**Comparing electron affinity, band gap and ionisation energy across films that contain titanium**

This table gives calculated electron affinity, band gap and ionisation energy for 9 films that contain titanium. All values come from r2SCAN calculations that we run in the unnamed code. For the geometry, we rely on a prior relaxation with PBE.

```
crystal          crystal structure   film  electron affinity (eV)  band gap (eV)  ionisation energy (eV)
TiTaO4(110)                 I4_1md  9.5 Å                   4.310            0.3                     4.6
TiGe(0001)                P6_3/mmc  7.6 Å                   4.439            0.4                     4.8
TiNbO4(100)                P-42_1m  9.5 Å                   4.608            0.3                     4.9
CaTiTeO2(11-20)               P3m1  3.7 Å                   3.073            1.9                     5.0
TiVO4(010)                  Pmn2_1  3.7 Å                   4.737            0.4                     5.1
SrTiO3(100)                 I4/mcm  5.6 Å                   2.245            3.5                     5.7
SrCaTi2O6(100)               I-42m  8.2 Å                   3.590            2.8                     6.4
MgTiO3(11-20)                  R-3  7.6 Å                   3.985            3.2                     7.1
TiWO5(100)                  Pmn2_1  3.8 Å                   4.226            3.1                     7.3
```

The electron affinity and the band gap mostly move in opposite directions: a larger electron affinity usually comes with a smaller band gap. The trend breaks for TiVO4(010) and TiTaO4(110). Although the electron affinity of TiVO4(010) is larger (4.737 eV, compared with 4.310 eV for TiTaO4(110)), the band gap of TiVO4(010) is larger (0.4 eV, compared with 0.3 eV).